For 16 crystals of space group P-6m2, density, volume per atom and elastic constant C33 were calculated with SevenNet-l3i5 using SevenNet 0.13.0. The results are given below.

```
crystal      density (g/cm³)  volume per atom (Å³)  C33 (GPa)
Zn2AgAuPd2            11.290                15.896        173
Ni4PtGe               11.280                12.328        302
HfMoN2                11.255                11.156        542
Cu6PtRh               11.105                12.696        273
HfNbC2                10.263                11.949        526
CoPd2RuGe2            10.239                14.004        325
Co5Pd                  9.397                11.812        362
ZnAlCu12Bi2            9.151                14.436        155
Al2Co3Ru3              8.638                12.831        298
InNi4Si                8.489                12.312        261
Ni4Si3Ge3              6.408                13.914        243
Al3Co2Cu3              6.178                13.086        233
ScZr4AlN2              5.623                17.160        208
Al2CuAgO4              5.540                10.841        429
La2ZrS2N2              5.253                20.824        251
LiZnB2                 3.795                10.275        454
```

Crystals with a larger volume per atom tend to have a lower elastic constant C33. CoPd2RuGe2 and InNi4Si do not follow this tendency. CoPd2RuGe2 has the larger volume per atom (14.004 Å³ against 12.312 Å³), but its elastic constant C33 is higher (325 GPa against 261 GPa). The highest elastic constant C33 in the table belongs to HfMoN2 (542 GPa), the lowest to ZnAlCu12Bi2 (155 GPa).